The density and lattice parameter a of 12 crystals with the rock-salt structure were computed at the PET-OMat-S+D3(BJ) level with UPET 0.3.1. The table below gives the results. The mean atomic mass in the table was not a calculated result but followed from the formula.

| crystal | density (g/cm³) | a (Å) | mean atomic mass (u) |
|---|---|---|---|
| KCl | 2.015 | 6.2631 | 37.27 |
| KBr | 2.788 | 6.5697 | 59.50 |
| RbCl | 2.808 | 6.5888 | 60.46 |
| NaBr | 3.338 | 5.8938 | 51.45 |
| RbBr | 3.358 | 6.8901 | 82.69 |
| MgO | 3.584 | 4.2113 | 20.15 |
| CsBr | 3.671 | 7.2751 | 106.41 |
| BaS | 4.314 | 6.3889 | 84.70 |
| ScN | 4.362 | 4.4776 | 29.48 |
| MgTe | 4.963 | 5.8799 | 75.95 |
| ZnS | 5.083 | 5.0309 | 48.72 |
| CdS | 6.008 | 5.4258 | 72.23 |

Of all entries, CsBr gave the largest lattice parameter a (7.2751 Å) and MgO the smallest (4.2113 Å). Crystals with a higher mean atomic mass mostly had a larger lattice parameter a as well. MgTe and KBr went against this tendency. MgTe had the higher mean atomic mass (75.95 u against 59.50 u), yet its lattice parameter a (5.8799 Å) was smaller than that of KBr (6.5697 Å). The series NaBr 5.8938 Å, KBr 6.5697 Å, RbBr 6.8901 Å, CsBr 7.2751 Å differed in one element only, taken down a group, and the lattice parameter a grew at each step. Averaged over the 4 crystals that contain bromine, the lattice parameter a was 6.6572 Å, against 5.5333 Å for the rest.